Here are 8 crystals of space group C2/m that contain nickel with their bulk modulus, minimum optical phonon frequency and longitudinal speed of sound. The values come from EAM calculations run in LAMMPS. The values for mean atomic mass follow from the formula alone and weren't calculated.

```json
[
  {"crystal": "Co4NiPt2", "bulk modulus (GPa)": 191.2, "mean atomic mass (u)": 97.8, "min. optical phonon at Γ (cm⁻¹)": 78, "longitudinal speed of sound (km/s)": 4.452},
  {"crystal": "Fe7Ni", "bulk modulus (GPa)": 189.3, "mean atomic mass (u)": 56.2, "min. optical phonon at Γ (cm⁻¹)": 63, "longitudinal speed of sound (km/s)": 5.996},
  {"crystal": "CoNi4", "bulk modulus (GPa)": 179.2, "mean atomic mass (u)": 58.7, "min. optical phonon at Γ (cm⁻¹)": 157, "longitudinal speed of sound (km/s)": 5.676},
  {"crystal": "CoNi2Pd", "bulk modulus (GPa)": 158.7, "mean atomic mass (u)": 70.7, "min. optical phonon at Γ (cm⁻¹)": 115, "longitudinal speed of sound (km/s)": 4.929},
  {"crystal": "Fe4NiPd2Pt", "bulk modulus (GPa)": 157.6, "mean atomic mass (u)": 86.2, "min. optical phonon at Γ (cm⁻¹)": 60, "longitudinal speed of sound (km/s)": 4.473},
  {"crystal": "Ni3Pd", "bulk modulus (GPa)": 155.7, "mean atomic mass (u)": 70.6, "min. optical phonon at Γ (cm⁻¹)": 92, "longitudinal speed of sound (km/s)": 4.913},
  {"crystal": "Ni2AgAu", "bulk modulus (GPa)": 136.6, "mean atomic mass (u)": 105.6, "min. optical phonon at Γ (cm⁻¹)": 91, "longitudinal speed of sound (km/s)": 3.904},
  {"crystal": "Al7Ni", "bulk modulus (GPa)": 87.6, "mean atomic mass (u)": 30.9, "min. optical phonon at Γ (cm⁻¹)": 79, "longitudinal speed of sound (km/s)": 6.237}
]
```

Broadly, the crystals with a higher mean atomic mass are the ones with a lower longitudinal speed of sound, though there are exceptions. CoNi2Pd and Ni3Pd go against it. The mean atomic mass of CoNi2Pd is higher than that of Ni3Pd (70.7 u and 70.6 u), but the longitudinal speed of sound of CoNi2Pd is higher: 4.929 km/s compared with 4.913 km/s.